# The maximum zone-centre phonon frequency without LO shift, elastic constant C12 and density of crystals that contain barium

The table below lists the maximum zone-centre phonon frequency without LO shift, elastic constant C12 and density of 14 crystals that contain barium, all calculated with PET-OMAD-S in UPET.

```
crystal	structure	max. phonon at Γ, no LO shift (cm⁻¹)	C12 (GPa)	density (g/cm³)
Ba2TiMoO6	P4/mmm	542.84	110.40	6.697
BaAl2C2	P-3m1	513.59	46.79	4.728
Ba3Lu2S6	I4/mmm	349.32	50.75	5.108
Ba2NiPtS6	P3m1	344.01	32.52	5.517
Ba2Hf2P3Cl3	P-6m2	314.54	33.04	5.828
BaSiGe	R3m	290.79	24.62	4.791
BaAgSF	P4/nmm	277.28	33.60	6.068
RbBa2PCl2	P-6m2	275.99	20.51	3.707
BaHg2AsP	P4mm	245.24	20.93	7.272
BaSe3	P-42_1m	244.19	34.26	5.728
Ba2ZrTiTe6	P-3m1	243.05	34.97	6.233
BaIF	P4/nmm	234.23	21.52	5.601
BaNa2	P6_3/mmc	144.48	6.25	2.323
BaTe	rock salt	95.68	8.63	5.254
```

A tendency can be seen for the elastic constant C12 to be higher in crystals whose maximum zone-centre phonon frequency without LO shift is higher. For BaSiGe and Ba2ZrTiTe6 the tendency does not hold. With 290.79 cm⁻¹, the maximum zone-centre phonon frequency without LO shift of BaSiGe is higher than the 243.05 cm⁻¹ of Ba2ZrTiTe6, yet its elastic constant C12, 24.62 GPa, is lower than 34.97 GPa. With 110.40 GPa, Ba2TiMoO6 shows the highest elastic constant C12 of the set, whereas BaNa2, at 6.25 GPa, shows the lowest elastic constant C12.